Fermi velocities of crystals of three elements

For 9 crystals of three elements, the Fermi velocities were calculated at the MS2 level using VASP. The results are collected in the following table. The crystal structures were relaxed beforehand with PBEsol. The mean atomic mass column is derived from the formula of each crystal, not calculated.

```
crystal  structure  mean atomic mass (u)  mean Fermi velocity (×10⁵ m/s)
LiAg2Bi    Heusler                   108                           8.240
ZnNiCu2     P4/mmm                    63                           6.817
Ni2NCl        P3m1                    42                           2.724
ZrMoN2       P-3m1                    54                           3.713
InHgO       P4/mmm                   110                           7.216
Ni2CuW     Heusler                    91                           2.808
CuSnSb2    Heusler                   106                           9.471
TaNbN2       P-6m2                    75                           4.567
CuAsTe2      P-4m2                    98                           4.176
```

In general, the higher the mean atomic mass, the higher the Fermi velocity, although the trend is not strict. An exception: InHgO has a higher mean atomic mass than CuSnSb2 (110 u and 106 u), but the Fermi velocity of InHgO, 7.216 ×10⁵ m/s, is lower than that of CuSnSb2, 9.471 ×10⁵ m/s. Split the table into the 3 crystals that contain nitrogen and the rest. The mean Fermi velocity is 3.668 ×10⁵ m/s for the first group and 6.455 ×10⁵ m/s for the second.